## Calculated transverse speed of sound, Poisson's ratio, longitudinal speed of sound and lattice thermal conductivity at 300 K of crystals of space group P-4m2

For 14 crystals of space group P-4m2, the table gives the transverse speed of sound, Poisson's ratio, longitudinal speed of sound and lattice thermal conductivity at 300 K as calculated with PET-OMat-S in UPET.

| crystal | transverse speed of sound (km/s) | Poisson's ratio | longitudinal speed of sound (km/s) | lattice thermal conductivity at 300 K (W/(m K)) |
|---|---|---|---|---|
| Al2CO | 5.831 | 0.2222 | 9.76 | 46 |
| GaBP2 | 4.514 | 0.2205 | 7.54 | 71 |
| ScAlN2 | 4.353 | 0.3245 | 8.54 | 88 |
| ScAlGa2N4 | 4.120 | 0.2942 | 7.63 | 60 |
| Al3AsP2 | 3.982 | 0.2595 | 6.99 | 40 |
| ScGa5N6 | 3.879 | 0.2810 | 7.03 | 73 |
| AlBAs2 | 3.792 | 0.2273 | 6.38 | 76 |
| Al2AsP | 3.770 | 0.2582 | 6.60 | 53 |
| SiGe3 | 3.286 | 0.1985 | 5.36 | 47 |
| Al2SbP | 3.211 | 0.2641 | 5.67 | 33 |
| YGaN2 | 2.579 | 0.3684 | 5.65 | 23 |
| InAlSb2 | 2.154 | 0.2784 | 3.89 | 14 |
| Cd2TeSe | 1.618 | 0.3399 | 3.29 | 5 |
| HgCdTe2 | 1.452 | 0.3196 | 2.82 | 2 |

In the table, ScAlN2 has the highest lattice thermal conductivity at 300 K, at 88 W/(m K), and HgCdTe2 has the lowest lattice thermal conductivity at 300 K, at 2 W/(m K). The transverse speed of sound and the lattice thermal conductivity at 300 K tend to rise together. An exception: Al2CO, with a higher transverse speed of sound than AlBAs2 (5.831 km/s against 3.792 km/s), has a lattice thermal conductivity at 300 K of 46 W/(m K), which is lower than the 76 W/(m K) of AlBAs2. For the 3 crystals that contain scandium, the lattice thermal conductivity at 300 K averages 74 W/(m K), compared with 37 W/(m K) for all others.